# Table: effective electron mass and effective hole mass for crystals of two elements

This table holds the effective electron mass and effective hole mass for 7 crystals of two elements. None of it is measured: the numbers were computed with HLE17, using VASP. The crystal structures were relaxed beforehand with HSE06, not with the method used for these values. Keep in mind that the mean atomic mass is fixed by the formula and is not an output of the calculations.

| crystal | structure | mean atomic mass (u) | electron mass (mₑ) | hole mass (mₑ) |
|---|---|---|---|---|
| Ta2O5 | C2/m | 63 | 0.823 | 1.45 |
| CaO | rock salt | 28 | 0.673 | 1.04 |
| AlN | wurtzite | 20 | 0.326 | 0.75 |
| BeTe | zinc blende | 68 | 0.404 | 0.34 |
| PbSe | rock salt | 143 | 0.196 | 0.20 |
| ZnTe | P6_422 | 96 | 0.085 | 0.19 |
| PbTe | rock salt | 167 | 0.184 | 0.18 |

The largest effective hole mass belongs to Ta2O5, with 1.45 mₑ, and the smallest effective hole mass to PbTe, with 0.18 mₑ. On the whole, the effective electron mass goes up as the effective hole mass goes up. Expect some exceptions. An exception to watch for is AlN. Its effective hole mass of 0.75 mₑ is above the 0.34 mₑ of BeTe, and still its effective electron mass (0.326 mₑ) is smaller than that of BeTe (0.404 mₑ).